## Table of point defects in crystals that contain phosphorus: change in volume per atom and distance to the site's neighbours

Below, the change in volume per atom and distance to the site's neighbours of 8 point defects in crystals that contain phosphorus are shown. These values were obtained from r2SCAN calculations in the unnamed code.

```
crystal,crystal structure,defect,change in volume (%),mean distance to neighbours (Å)
Ca3As2P,P-62m,"La-doped, cell of 36 atoms",0.8,3.0087
AlP,zinc blende,6.25% Te,2.5,2.7053
MgGeP2,I-42d,25% Pb,4.8,2.5838
AlGaPN,R3m,14.3% Mg,-0.3,1.9923
CuPN2,I-42d,10% Mo,2.9,1.9336
TaNb3AsP3,Pmm2,16.7% S,-0.3,2.5460
AlGa3PN3,Cm,5.56% Zn,-0.5,2.1173
Ga3B4P7,I-4m2,25% Sn,13.0,2.5324
```

The change in volume per atom ranges from −0.5 % for AlGa3PN3 with 5.56% Zn to 13.0 % for Ga3B4P7 with 25% Sn. No clear tendency links the change in volume per atom to the distance to the site's neighbours in these data.